**Formation energy, volume per atom and band gap, computed for crystals that contain lithium**

Listed here are 6 crystals that contain lithium with their formation energy, volume per atom and band gap. The values come from calculations with MS-B86bl, run in VASP.

```
crystal             formation energy (eV/atom)  volume per atom (Å³)  band gap (eV)
LiNbO3 (R3c)                             −2.49                10.911           3.91
LiNbS3 (R3c)                             −0.86                19.989           1.09
LiInSe2 (I4_1/amd)                       −0.75                22.574           0.74
LiNbSe3 (R3c)                            −0.72                22.819           0.86
Li2InSbSe4 (I-4m2)                       −0.68                22.653           0.00
LiSbSe2 (I4_1/amd)                       −0.61                23.329           0.00
```

The volume per atom and the formation energy mostly rise together in this table. Against the trend, LiNbSe3 combines a larger volume per atom than Li2InSbSe4 (22.819 Å³ versus 22.653 Å³) with a lower formation energy (−0.72 eV/atom versus −0.68 eV/atom). LiSbSe2 shows the highest formation energy in the table (−0.61 eV/atom), while LiNbO3 shows the lowest (−2.49 eV/atom).